Crystals that contain lead: refractive index, effective electron mass and elastic constant C44

The following table gives the refractive index, effective electron mass and elastic constant C44 for 8 crystals that contain lead. The values are results of PBEsol calculations run in Quantum ESPRESSO 7.5.

<table>
<tr><th>crystal</th><th>long-wavelength refractive index</th><th>electron mass (mₑ)</th><th>C44 (GPa)</th></tr>
<tr><td>Si4GePbN8 (F-43m)</td><td>2.60</td><td>0.20</td><td>228</td></tr>
<tr><td>Si4PbC5 (I-4)</td><td>2.93</td><td>0.34</td><td>196</td></tr>
<tr><td>Mg4SiPbO8 (F-43m)</td><td>1.99</td><td>0.24</td><td>80</td></tr>
<tr><td>PbZrO3 (cubic perovskite)</td><td>2.63</td><td>0.27</td><td>65</td></tr>
<tr><td>PbSb2O6 (P-31m)</td><td>2.14</td><td>0.40</td><td>40</td></tr>
<tr><td>PbF2 (fluorite)</td><td>1.84</td><td>0.68</td><td>22</td></tr>
<tr><td>PbClF (P4/nmm)</td><td>2.19</td><td>0.42</td><td>21</td></tr>
<tr><td>PbIF (P4/nmm)</td><td>2.46</td><td>0.36</td><td>10</td></tr>
</table>

The elastic constant C44 and the effective electron mass show a broad tendency to run in opposite directions. Crystals with a higher elastic constant C44 mostly have a smaller effective electron mass. The trend does not hold for all pairs. The elastic constant C44 of PbF2 is higher than that of PbIF (22 GPa against 10 GPa), but its effective electron mass is larger (0.68 mₑ against 0.36 mₑ). The 3 crystals that contain silicon have a mean elastic constant C44 of 168 GPa, compared with 32 GPa for the remaining ones.